Comparing defect formation energy and maximum gap near the Fermi level across point defects in crystals that contain caesium

For 6 point defects in crystals that contain caesium, the defect formation energy and maximum gap near the Fermi level were calculated with PBE. The calculations were done in GPAW. The table shows the results.

```
crystal     crystal structure                                                                     defect  defect formation energy (eV)  max. gap near the Fermi level (eV)
Cs3RbCl4                 Cmmm                                        Cs-on-Rb antisite, cell of 32 atoms                         −0.08                               5.020
CsKBr2                   R-3m                                           O interstitial, cell of 29 atoms                          1.02                               2.743
Cs2LiInBr6              Fm-3m                                           H interstitial, cell of 31 atoms                          1.29                               1.540
CsBr                   I4/mmm  H interstitial, −1.5% biaxial strain in the (001) plane, cell of 33 atoms                          2.26                               2.420
Cs2HgO2                I4/mmm        Cs vacancy, −2% biaxial strain in the (001) plane, cell of 24 atoms                          2.85                               2.218
Cs2NaYF6                Fm-3m                                           H interstitial, cell of 31 atoms                          4.21                               6.345
```

Knowing the maximum gap near the Fermi level of a crystal in this table does not help much to guess its defect formation energy. Two conditions apply to the defects. They are neutral. Their energies are taken relative to the pure elements, with which atoms are exchanged.